Below are volume per atom and density of states near the Fermi level for 12 crystals of space group P-3m1. These are calculated values, obtained with optB88-vdW in VASP 6.6.1. Mean atomic mass comes from the chemical formula, not from the calculations.

```
crystal,mean atomic mass (u),volume per atom (Å³),DOS within 0.2 eV of the Fermi level (states/eV per atom)
CaAl2Ga2,46.70,22.53,0.45
CaAl2Ge2,47.86,21.68,0.10
ZnPtGe2,101.43,18.75,0.42
ZnGa2Pt,99.98,18.11,0.46
Be2PbP2,57.43,17.29,0.19
LiAg2,74.23,16.72,0.28
Be2HgP2,56.11,16.09,0.28
Al3Co2,39.76,13.59,0.80
Co2NiSi6,38.34,13.04,0.24
ZrHf2C3,80.71,12.73,0.14
ZrNb2C3,52.18,11.85,0.31
ZrTi2C3,37.17,11.17,0.15
```

Al3Co2 and CaAl2Ge2 mark the two ends of the density of states near the Fermi level range. The value is 0.80 states/eV per atom for Al3Co2 and 0.10 states/eV per atom for CaAl2Ge2. The density of states near the Fermi level does not follow the volume per atom in any clear way in these data.